Below are 6 point defects in crystals that contain mercury with their defect formation energy and gap between filled and empty levels. All values were calculated in VASP 6.6.1 at the PBE+D3(BJ) level.

| crystal | crystal structure | defect | defect formation energy (eV) | gap between filled and empty levels (eV) |
|---|---|---|---|---|
| Cd2Hg2I5Cl3 | Pmm2 | I interstitial, cell of 25 atoms | 0.9 | 0.0 |
| CdHgI4 | P-4m2 | H interstitial, cell of 25 atoms | 1.6 | 0.0 |
| Hg2GeO4 | Fddd | O interstitial, cell of 29 atoms | 1.6 | 0.9 |
| HgO | Pnma | Hg vacancy, cell of 31 atoms | 2.4 | 0.4 |
| Hg2SiO4 | Fddd | O vacancy, cell of 27 atoms | 3.1 | 1.6 |
| MgHgI4 | P2_1/m | Mg vacancy, cell of 23 atoms | 4.0 | 1.5 |

On the whole, crystals with a higher defect formation energy also have a larger gap between filled and empty levels, though not without exception. Against the trend, the Hg vacancy in HgO has a gap between filled and empty levels of 0.4 eV, smaller than the 0.9 eV of the O interstitial in Hg2GeO4, even though its defect formation energy of 2.4 eV is higher than the 1.6 eV of the O interstitial in Hg2GeO4. The defect energies are for neutral defects, with atoms exchanged with the pure elements.